The values of volume per atom and density below were calculated, not measured. They cover 11 crystals of two elements and were obtained with r2SCAN+D3(BJ) in the unnamed code. The mean atomic mass comes directly from the formula, not from the calculations.

| crystal | structure | mean atomic mass (u) | volume per atom (Å³) | density (g/cm³) |
|---|---|---|---|---|
| SiO2 | P4_12_12 | 20 | 13.6 | 2.44 |
| SiO2 | C222_1 | 20 | 14.4 | 2.32 |
| TiSi | Pnma | 38 | 14.5 | 4.36 |
| TiAl2 | I4/mmm | 34 | 15.7 | 3.60 |
| SnO | P4/nmm | 67 | 17.2 | 6.49 |
| Li2Mg | Cmcm | 13 | 19.9 | 1.06 |
| CuTe | Pmmn | 96 | 22.5 | 7.06 |
| CdS | P6_3mc | 72 | 25.0 | 4.80 |
| CuI2 | P4_2/nmc | 106 | 32.0 | 5.49 |
| ZrTe5 | Cmcm | 122 | 33.8 | 5.97 |
| BiI | P6_3/mmc | 168 | 46.4 | 6.02 |

For the volume per atom, SiO2 (P4_12_12) marks the low end of the table and BiI the high end. Sorting by the volume per atom roughly sorts the crystals by the mean atomic mass as well, in the same direction. One exception involves Li2Mg and TiSi. Of the two, Li2Mg has the larger volume per atom, 19.9 Å³ to 14.5 Å³. Its mean atomic mass, at 13 u, is lower than the 38 u of TiSi. The 3 crystals that contain silicon have a mean volume per atom of 14.2 Å³. The others average 26.6 Å³.